Results for crystals of space group P1 that contain oxygen: density, band gap and mean nearest-neighbour distance

The density, band gap and mean nearest-neighbour distance given here for 12 crystals of space group P1 that contain oxygen were obtained by calculation, with r2SCAN as the method and the unnamed code as the code.

```
crystal      density (g/cm³)  band gap (eV)  mean nearest-neighbour distance (Å)
PbBiSbS3O3              6.32           0.80                                 2.23
Ge3Se5O                 4.54           1.34                                 2.18
ScGa2InO6               5.47           2.85                                 1.93
Ba3SrMo4O16             4.86           4.41                                 1.92
TaNb5O15                5.45           3.09                                 1.92
Ta3VO10                 7.75           2.35                                 1.83
TaAlO4                  6.04           4.15                                 1.82
TiGe3N4O2               4.03           3.30                                 1.79
YInSiGeO7               4.86           4.01                                 1.77
SiGe2SnO8               3.75           3.69                                 1.72
Si3GeO8                 2.25           5.78                                 1.62
SiO2                    1.95           6.53                                 1.61
```

The largest mean nearest-neighbour distance in this set belongs to PbBiSbS3O3 (2.23 Å), and the smallest mean nearest-neighbour distance belongs to SiO2 (1.61 Å). Comparing the columns shows that a smaller band gap mostly accompanies a larger mean nearest-neighbour distance, even if the pattern has exceptions. Not every pair fits the tendency. The mean nearest-neighbour distance of Ba3SrMo4O16 (1.92 Å) is larger than that of TiGe3N4O2 (1.79 Å), but the band gap of Ba3SrMo4O16, 4.41 eV, is larger than the 3.30 eV found for TiGe3N4O2. Another case that does not follow the tendency involves TaAlO4 and SiGe2SnO8. The mean nearest-neighbour distance of TaAlO4 is larger (1.82 Å against 1.72 Å), but its band gap of 4.15 eV is larger than that of SiGe2SnO8, which is 3.69 eV.